Here we collect the minimum direct gaps of 12 crystals of three elements. The values come from calculations with PBE0@PBE, run in GPAW 26.7.0. The geometries come from an earlier relaxation with r2SCAN. The mean atomic mass is not a calculated result. It follows from the formula.

\begin{tabular}{lrr}
\hline
crystal & minimum direct gap (eV) & mean atomic mass (u) \\
\hline
Bi3AsSe3 (R3m) & 2.751 & 134.11 \\
Cd3TeSe2 (P6\_3mc) & 1.535 & 103.80 \\
Ba2PbO4 (Pbam) & 3.549 & 77.98 \\
MoPb2O5 (C2/m) & 4.991 & 73.79 \\
La2SO2 (P-3m1) & 5.506 & 68.38 \\
YTaO4 (P-4m2) & 5.411 & 55.64 \\
TaAsO4 (P-4m2) & 3.568 & 53.31 \\
TaAlO4 (Cmc2\_1) & 5.808 & 45.32 \\
CsAsF6 (R-3) & 9.154 & 40.23 \\
MgZrO3 (cubic perovskite) & 3.301 & 32.71 \\
SiGeO4 (C222\_1) & 7.177 & 27.45 \\
SiGeO4 (Cmmm) & 6.011 & 27.45 \\
\hline
\end{tabular}

Of all crystals here, CsAsF6 has the largest minimum direct gap, with 9.154 eV. At the other end is Cd3TeSe2, with 1.535 eV. In most cases, a higher mean atomic mass comes with a smaller minimum direct gap. La2SO2 and MgZrO3 break the pattern. The mean atomic mass is 68.38 u for La2SO2 and 32.71 u for MgZrO3. The minimum direct gap is 5.506 eV for La2SO2 and 3.301 eV for MgZrO3, so that of La2SO2 is larger.